This table holds the bulk modulus, mean nearest-neighbour distance and shear modulus of 9 crystals that contain germanium. The numbers come from SevenNet-0 calculations run in SevenNet.

```
crystal    structure  bulk modulus (GPa)  mean nearest-neighbour distance (Å)  shear modulus (GPa)
WGe2SnO8        P2/m              204.67                               1.9506                 81.3
WSiGe             Cm              166.49                               2.6287                 50.1
CoCuSiGe      Pmn2_1              147.04                               2.3495                 34.7
Ge2SnN4           Cc              136.40                               1.8875                 60.4
ZrHfGe2       P4/mmm              106.11                               2.7345                 31.0
Si5Ge6C         P3m1               70.87                               2.3164                 31.9
Ge4Te2SeS       C2/m               59.90                               2.8384                 36.2
Ge3As4          P6_3               42.22                               2.4936                  4.1
SiGeO4           I-4               24.45                               1.6548                 23.8
```

In this table, mean nearest-neighbour distance and shear modulus show no clear relation. The mean nearest-neighbour distance is largest for Ge4Te2SeS (2.8384 Å) and smallest for SiGeO4 (1.6548 Å).